**Elastic constant C44, Poisson's ratio and elastic constant C33 in crystals of space group I4/mmm**

For this comparison I took 12 crystals of space group I4/mmm and calculated their elastic constant C44, Poisson's ratio and elastic constant C33 with PET-OMat-S, using UPET. No calculation lies behind the mean atomic mass. The formula fixes it.

```
crystal	C44 (GPa)	Poisson's ratio	C33 (GPa)	mean atomic mass (u)
Hf4CN3	131.19	0.24	502.1	96
NbW4	100.75	0.32	438.8	166
PtRu4	152.29	0.27	414.3	120
TiMo8	80.67	0.32	411.7	91
Hf4CN2	114.95	0.26	370.4	108
Al2Pt	75.01	0.35	330.7	83
Pd3Pt5	65.80	0.40	244.8	162
Nb4Sn3	59.04	0.30	212.7	104
CoCu8	82.35	0.34	183.1	63
HgPb2Te2Se	11.84	0.28	93.7	158
CsTi2P2	8.38	0.29	46.6	58
AlPb2	2.45	0.42	32.3	147
```

If I sort the table by elastic constant C33, Hf4CN3 comes out on top at 502.1 GPa and AlPb2 at the bottom at 32.3 GPa. I see a general tendency for the elastic constant C33 to be higher when the elastic constant C44 is higher. It is a tendency, not a law. The rule does not hold for CoCu8 compared with Al2Pt. Its elastic constant C44 is higher (82.35 GPa versus 75.01 GPa), but its elastic constant C33 is lower (183.1 GPa versus 330.7 GPa).